## Worked example: mean nearest-neighbour distance and surface energy of films that contain calcium

For 10 films that contain calcium, the mean nearest-neighbour distance and surface energy are given in the following table. The values were obtained from calculations with PET-OMAD-S in UPET.

| crystal | crystal structure | film | mean nearest-neighbour distance (Å) | surface energy (J/m²) |
|---|---|---|---|---|
| CaCl2(111) | fluorite | 11.5 Å | 2.859 | 0.180 |
| CaMgTe2(11-20) | P3m1 | 11.8 Å | 2.819 | 0.283 |
| BaSrCa8(110) | P4/m | 18.6 Å | 3.839 | 0.495 |
| Ca2SbCl(11-20) | P3m1 | 6.9 Å | 2.793 | 0.511 |
| CaBi2(110) | Cmcm | 9.1 Å | 3.161 | 0.533 |
| CaMg2Sb2(0001) | P-3m1 | 14.9 Å | 2.878 | 0.569 |
| CaN2(100) | I4/mmm | 9.0 Å | 1.604 | 0.631 |
| CaZn2Ge2(100) | P4/nmm | 8.5 Å | 2.603 | 0.772 |
| CaPd2Ge2(100) | I4/mmm | 4.3 Å | 2.514 | 0.991 |
| Ca2PN3(001) | Cmce | 11.2 Å | 1.875 | 1.184 |

When the crystals are compared in pairs, the one with the larger mean nearest-neighbour distance usually has the lower surface energy. Not all crystals follow the trend, as CaBi2(110) and CaMgTe2(11-20) show. The mean nearest-neighbour distance is larger for CaBi2(110) (3.161 Å versus 2.819 Å), but the surface energy of CaBi2(110), 0.533 J/m², is higher than that of CaMgTe2(11-20), 0.283 J/m². Another exception is seen when BaSrCa8(110) is compared with CaCl2(111). Although the mean nearest-neighbour distance of BaSrCa8(110) is larger (3.839 Å versus 2.859 Å), the surface energy of BaSrCa8(110) is higher, with 0.495 J/m² against 0.180 J/m². Of all crystals in the table, Ca2PN3(001) has the highest surface energy, 1.184 J/m², while CaCl2(111) has the lowest surface energy, 0.180 J/m².